**Computed values of density, density of states near the Fermi level and mean nearest-neighbour distance in crystals that contain nitrogen**

VASP was used with r2SCAN to calculate density, density of states near the Fermi level and mean nearest-neighbour distance. The calculations cover 19 crystals that contain nitrogen. The table below gives the results.

| crystal | structure | density (g/cm³) | DOS within 0.2 eV of the Fermi level (states/eV per atom) | mean nearest-neighbour distance (Å) |
|---|---|---|---|---|
| ZrNbN2 | P4/mmm | 7.7 | 0.448 | 2.247 |
| Zr2HfMoN4 | C2/m | 9.3 | 0.171 | 2.210 |
| TaW2CN2 | P3m1 | 15.4 | 0.322 | 2.185 |
| HfNbN2 | C2/m | 11.1 | 0.206 | 2.190 |
| MoN | P6_3/mmc | 9.1 | 0.356 | 2.159 |
| Hf2TiCN2 | P3m1 | 11.0 | 0.288 | 2.204 |
| AlB3SbN3 | Cm | 3.7 | 0.095 | 1.673 |
| Hf2NbCN2 | P-3m1 | 11.8 | 0.291 | 2.256 |
| TiCr3N2 | Imm2 | 6.5 | 0.598 | 1.976 |
| Al3InAsN3 | Pm | 4.6 | 0.050 | 1.979 |
| Zr2WN3 | P-3m1 | 10.0 | 0.446 | 2.234 |
| RuWN2 | R-3m | 13.0 | 0.622 | 2.161 |
| CdNi3N | Pm-3m | 9.0 | 0.589 | 2.070 |
| B5As4N | R3m | 5.0 | 0.023 | 1.923 |
| NbMoCN | P4/mmm | 8.4 | 0.541 | 2.184 |
| Nb4N3 | I4/mmm | 8.3 | 0.363 | 2.173 |
| NaN3 | I4/mcm | 1.4 | 1.632 | 1.709 |
| RbN3 | I4/mcm | 1.7 | 1.367 | 1.719 |
| ZrRu2N3 | P-3m1 | 9.0 | 0.606 | 2.160 |

Crystals with a higher density mostly have a larger mean nearest-neighbour distance as well. RuWN2 and ZrNbN2 are an example of an exception. Although the density of RuWN2 is higher, at 13.0 g/cm³ against 7.7 g/cm³, its mean nearest-neighbour distance is smaller, at 2.161 Å against 2.247 Å. The mean nearest-neighbour distance ranges from 1.673 Å for AlB3SbN3 to 2.256 Å for Hf2NbCN2. The results say nothing about whether every crystal can be made. Some of these crystals exist only on paper.